# Manganese-doped crystals and their maximum atomic spin moment and density of states near the Fermi level

Below you will find 9 manganese-doped crystals. Their maximum atomic spin moment and density of states near the Fermi level were computed with PBEsol in VASP.

```
crystal  crystal structure                                                                 defect  max. spin moment of an atom (μB)  DOS within 0.4 eV of the Fermi level (states/eV per atom)
WN                P6_3/mmc                                             Mn-doped, cell of 32 atoms                               2.9                                                      0.369
WMoN2                 P3m1                                             Mn-doped, cell of 32 atoms                               2.8                                                      0.395
LiFeO2            I4_1/amd                                             Mn-doped, cell of 32 atoms                               3.5                                                      0.528
NiTe2            CdI2 type                                             Mn-doped, cell of 27 atoms                               2.6                                                      0.556
W4Mo                  Fmmm                                             Mn-doped, cell of 35 atoms                               1.9                                                      0.563
Mo2C                 P-31m                                             Mn-doped, cell of 27 atoms                               2.1                                                      0.654
Fe                     bcc                                             Mn-doped, cell of 32 atoms                               2.3                                                      0.957
Co                     hcp                                             Mn-doped, cell of 36 atoms                               2.4                                                      1.071
CoRh                  Amm2  Mn-doped, −1.2% biaxial strain in the (10-10) plane, cell of 32 atoms                               2.0                                                      1.314
```

On the whole, a larger maximum atomic spin moment goes with a lower density of states near the Fermi level in this table. Expect some exceptions. An example that breaks the pattern: Mn-doped Co (maximum atomic spin moment 2.4 μB, density of states near the Fermi level 1.071 states/eV per atom) and Mn-doped W4Mo (maximum atomic spin moment 1.9 μB, density of states near the Fermi level 0.563 states/eV per atom). Although the maximum atomic spin moment of Mn-doped Co is larger, its density of states near the Fermi level is higher. The density of states near the Fermi level ranges from 0.369 states/eV per atom for Mn-doped WN up to 1.314 states/eV per atom for Mn-doped CoRh. The mean density of states near the Fermi level is 0.442 states/eV per atom for the 3 crystals that contain tungsten and 0.847 states/eV per atom for all others.